For 9 germanium-doped crystals that contain arsenic, the distance to the site's neighbours and change in volume per atom were computed with UPET 0.3.1 using PET-OMat-S. The values are collected in the table below.

\begin{tabular}{lrrrr}
\hline
crystal & crystal structure & defect & mean distance to neighbours (Å) & change in volume (\%) \\
\hline
NbAsO5 & P4/nmm & Ge-doped, cell of 28 atoms & 1.751 & -0.14 \\
Al4As3P & Amm2 & Ge-doped, cell of 32 atoms & 2.455 & 1.29 \\
Al3Ga3As2P4 & Pmm2 & Ge-doped, cell of 24 atoms & 2.468 & 0.38 \\
FeNiAs4 & R-3m & Ge-doped, cell of 24 atoms & 2.518 & -0.13 \\
K4HgAsP & R3m & Ge-doped, cell of 28 atoms & 2.537 & 0.91 \\
Ta2AsP & Imm2 & Ge-doped, cell of 36 atoms & 2.618 & 0.69 \\
Li7VAs4 & C2/c & Ge-doped, cell of 24 atoms & 2.647 & 0.56 \\
Al3Sb2As & P3m1 & Ge-doped, cell of 24 atoms & 2.649 & 0.25 \\
In3Sb2As & P3m1 & Ge-doped, cell of 24 atoms & 2.690 & -0.04 \\
\hline
\end{tabular}

At the upper end of the change in volume per atom values stands Ge-doped Al4As3P with 1.29 %. The lower end is held by Ge-doped NbAsO5, with -0.14 %. The distance to the site's neighbours gives little indication of the change in volume per atom here. Splitting the table, one finds a mean change in volume per atom of 0.82 % among the 4 crystals that contain phosphorus and of 0.10 % among the others.